The values in the table are not measured but calculated: density of states near the Fermi level and work function for 7 films with (110) faces that contain gold, obtained with PBEsol in SIESTA 5.4.2. A relaxation with PBE preceded these calculations and provided the crystal structures.

| crystal | crystal structure | film | DOS within 0.2 eV of the Fermi level (states/eV per atom) | work function (eV) |
|---|---|---|---|---|
| CsNaAu2(110) | P4/mmm | 8.3 Å | 0.109 | 2.965 |
| AgAu(110) | P4/mmm | 10.3 Å | 0.277 | 4.495 |
| In4Au(110) | Ccce | 8.6 Å | 0.411 | 3.828 |
| LuInAu2(110) | Heusler | 7.4 Å | 0.537 | 3.936 |
| Hf4CuAuPt2(110) | – | 9 Å, Au at the surface | 0.859 | 3.766 |
| VAu4(110) | I4/m | 4.6 Å | 0.933 | 5.006 |
| CoCuAuPt(110) | Pmm2 | 4.4 Å | 1.080 | 5.180 |

On the whole, a larger work function goes with a higher density of states near the Fermi level in this table. Not every pair follows this. Although AgAu(110) has a larger work function than Hf4CuAuPt2(110) (4.495 eV against 3.766 eV), its density of states near the Fermi level is lower (0.277 states/eV per atom against 0.859 states/eV per atom). Of the crystals in the table, CoCuAuPt(110) has the highest density of states near the Fermi level, 1.080 states/eV per atom, and CsNaAu2(110) the lowest, 0.109 states/eV per atom.